Calculated values of density of states near the Fermi level and maximum atomic spin moment for films that contain molybdenum

The following table contains the calculated density of states near the Fermi level and maximum atomic spin moment for 10 films that contain molybdenum. All values were obtained with r2SCAN in the unnamed plane-wave code. Before the properties were calculated, each structure had been relaxed at the PBEsol level.

| crystal | crystal structure | film | DOS within 0.2 eV of the Fermi level (states/eV per atom) | max. spin moment of an atom (μB) |
|---|---|---|---|---|
| GaMo4Se8(001) | F-43m | 15.2 Å | 0.26 | 0.2 |
| TaWMo3C5(010) | – | 14 Å, Ta at the surface | 0.21 | 0.2 |
| VWMo3C5(010) | – | 14 Å, V at the surface | 0.23 | 0.8 |
| FeOsMoB4(001) | – | 12 Å, Os at the surface | 0.37 | 1.0 |
| CrW2MoN4(010) | Cm | 4.2 Å | 0.32 | 1.4 |
| Co2NiMo2(110) | I4/mmm | 7.4 Å | 0.93 | 1.7 |
| Fe2MoB4(001) | – | 12 Å, Fe at the surface | 0.36 | 2.0 |
| FeMoSi2(001) | P2_1 | 14.0 Å | 0.53 | 2.1 |
| Mn2CrMoAs4(010) | – | 12 Å, Mo at the surface | 0.60 | 2.7 |
| MgMnMo2N4(11-20) | P-3m1 | 5.7 Å | 0.39 | 3.0 |

Averaged over the 3 crystals that contain tungsten, the maximum atomic spin moment was 0.8 μB, whereas the average over the rest was 1.8 μB. A tendency was seen for the density of states near the Fermi level to be higher in crystals with a larger maximum atomic spin moment. The trend was broken by MgMnMo2N4(11-20) and Co2NiMo2(110): although the maximum atomic spin moment was larger for MgMnMo2N4(11-20) (3.0 μB) than for Co2NiMo2(110) (1.7 μB), the density of states near the Fermi level of MgMnMo2N4(11-20) was lower, at 0.39 states/eV per atom against 0.93 states/eV per atom.